# Formation energy, product of resistivity and mean free path and density for crystals that contain silver

This table holds formation energy, product of resistivity and mean free path and density of 6 crystals that contain silver. None of it is measured. I calculated everything with PBEsol in VASP 6.6.1.

```
crystal   structure  formation energy (eV/atom)  resistivity × mean free path (×10⁻¹⁶ Ω m²)  density (g/cm³)
AgAu           Pmmn                       -0.04                                        8.87           15.083
Ag3Au          Pmm2                       -0.03                                        9.25           12.928
NbAg           Cmme                        0.06                                        9.33            9.814
In2Ni3Ag     P6/mmm                        0.03                                        9.49            8.669
Al2Cu2Ag        R3m                       -0.06                                       10.00            6.821
TiAlAg         I4mm                       -0.24                                       15.70            6.350
```

Of all entries, TiAlAg has the largest product of resistivity and mean free path (15.70 ×10⁻¹⁶ Ω m²) and AgAu the smallest (8.87 ×10⁻¹⁶ Ω m²). The density and the product of resistivity and mean free path put the crystals in opposite orders, throughout.